Minimum direct gap, ionisation energy and electron affinity of films that contain oxygen

Each row of the table is one of 7 films that contain oxygen, and the columns give the minimum direct gap, ionisation energy and electron affinity. All values come from calculations with LDA, run in GPAW. All crystal structures in this set come from an earlier relaxation with PBE.

| crystal | crystal structure | film | minimum direct gap (eV) | ionisation energy (eV) | electron affinity (eV) |
|---|---|---|---|---|---|
| GeO2(0001) | P3_221 | 5.8 Å | 1.979 | 8.493 | 6.5 |
| YNbO4(001) | P2/c | 5.3 Å | 3.781 | 7.578 | 3.8 |
| TiO2(010) | Pbca | 4.6 Å | 3.202 | 8.421 | 5.3 |
| SnO2(001) | rutile | 6.5 Å | 0.450 | 6.965 | 6.5 |
| MgGeO3(0001) | R-3 | 9.3 Å | 3.627 | 6.215 | 2.7 |
| HfO2(100) | P4_2/nmc | 9.0 Å | 3.230 | 5.407 | 2.3 |
| GeSnO4(010) | Cmmm | 13.3 Å | 0.758 | 7.778 | 7.1 |

The largest minimum direct gap in the table belongs to YNbO4(001), at 3.781 eV. The smallest belongs to SnO2(001), at 0.450 eV. As a general tendency, the electron affinity is smaller where the minimum direct gap is larger. Compare YNbO4(001) with HfO2(100). Although YNbO4(001) has the larger minimum direct gap (3.781 eV, against 3.230 eV for HfO2(100)), its electron affinity of 3.8 eV is larger than the 2.3 eV of HfO2(100). TiO2(010) and HfO2(100) have nearly the same minimum direct gap (3.202 eV and 3.230 eV), but clearly different values of the electron affinity: 5.3 eV and 2.3 eV.